The values in this table are mean nearest-neighbour distance and surface energy for 20 films with (100) faces, calculated in VASP 6.6.1 at the PBEsol level.

| crystal | crystal structure | film | mean nearest-neighbour distance (Å) | surface energy (J/m²) |
|---|---|---|---|---|
| NiCu(100) | C2/m | 6.2 Å | 2.39 | 2.329 |
| CrFe4(100) | C2/m | 5.7 Å | 2.34 | 3.089 |
| SrSi2(100) | I4_1/amd | 8.8 Å | 2.58 | 0.899 |
| CaGa(100) | Cmcm | 7.9 Å | 2.83 | 0.813 |
| Al3In2P5(100) | Imm2 | 4.0 Å | 2.34 | 0.705 |
| Sc2GeTe4(100) | I-4m2 | 5.8 Å | 2.76 | 0.264 |
| TiAl2Cu(100) | Pmn2_1 | 6.2 Å | 2.56 | 1.725 |
| LiCuO2(100) | C2/m | 7.5 Å | 1.89 | 0.252 |
| CaAg(100) | Cmcm | 4.0 Å | 2.89 | 0.738 |
| Ga2InP3(100) | I-4m2 | 7.9 Å | 2.37 | 0.775 |
| MgZn5O6(100) | C2 | 14.5 Å | 1.94 | 1.062 |
| Ag2Pd(100) | C2/m | 12.7 Å | 2.75 | 1.558 |
| In2PN(100) | Pmn2_1 | 3.8 Å | 2.18 | 0.665 |
| IrO2(100) | rutile | 9.0 Å | 1.95 | 2.255 |
| Al4GaAs5(100) | Imm2 | 8.0 Å | 2.44 | 0.787 |
| GaRu2P(100) | P2_1 | 4.7 Å | 2.37 | 2.159 |
| TiSi(100) | Cmmm | 12.7 Å | 2.61 | 1.733 |
| Al4CuRh(100) | I422 | 9.0 Å | 2.48 | 1.703 |
| TaNbSb2(100) | Imm2 | 3.7 Å | 2.74 | 1.495 |
| LaScO3(100) | Pnma | 11.5 Å | 2.11 | 1.146 |

In this table there is no clear relation between the mean nearest-neighbour distance and the surface energy.